**Calculated volume per atom and formation energy of crystals that contain indium**

For 13 crystals that contain indium, the volume per atom and formation energy were determined by calculation. The method was PET-OMAD-S and the code was UPET 0.3.1.

| crystal | structure | volume per atom (Å³) | formation energy (eV/atom) |
|---|---|---|---|
| InTlAg2I4 | I422 | 31.566 | -0.461 |
| AlGa2In2Sb5 | C222_1 | 30.986 | -0.091 |
| Ga4InSb3As2 | R3m | 27.317 | -0.134 |
| GaIn3Sb3N | Pmm2 | 27.221 | 0.114 |
| Al2GaIn2As4P | Cm | 24.236 | -0.314 |
| AlInB4Sb6 | Cm | 21.904 | 0.402 |
| In2CS | P3m1 | 20.638 | 0.262 |
| InAuPd | half-Heusler | 20.263 | -0.114 |
| GaIn4N5 | Imm2 | 14.631 | -0.103 |
| Y3InN4 | I4/mmm | 13.944 | -1.351 |
| Sc2AlGaIn2N6 | Cm | 13.355 | -0.924 |
| YIn2N3 | P-3m1 | 13.122 | -0.529 |
| Ga5InN6 | P-3m1 | 9.942 | -0.090 |

The volume per atom and the formation energy do not appear to be related in any systematic way here. AlInB4Sb6 shows the highest formation energy of the set (0.402 eV/atom). At the other end lies Y3InN4, with -1.351 eV/atom. The mean formation energy is 0.073 eV/atom for the 4 crystals that contain antimony and -0.403 eV/atom for all others.